### A table of bulk modulus and Poisson's ratio for crystals that contain nitrogen

The table below lists the bulk modulus and Poisson's ratio of 13 crystals that contain nitrogen, and every value in it was calculated with PET-OMat-S in UPET.

```
crystal      structure  bulk modulus (GPa)  Poisson's ratio
SiCN2           Pmn2_1                 238            0.223
Hf4Al2CN         P-3m1                 142            0.227
Ti8CN3            Cmmm                 194            0.243
Hf2SiN3           C2/m                 235            0.244
YScIn2N4          P4mm                 164            0.245
Ta3Nb3C2N4          C2                 283            0.266
Al4GaIn7N12       P3m1                 140            0.285
ScGa2In3N6          Cm                 132            0.296
TiCrN             P3m1                 193            0.302
V8N5              Cmmm                 258            0.305
HfZnGa2N4        I-42m                 152            0.311
HfSn5N8            I-4                 100            0.326
Ta3GeN            Cmcm                 221            0.340
```

Sorting the table by Poisson's ratio leaves the values of bulk modulus in no recognisable order, so the two appear unrelated in this set. Reading down the column, we find that the bulk modulus is highest for Ta3Nb3C2N4, at 283 GPa, and lowest for HfSn5N8, at 100 GPa.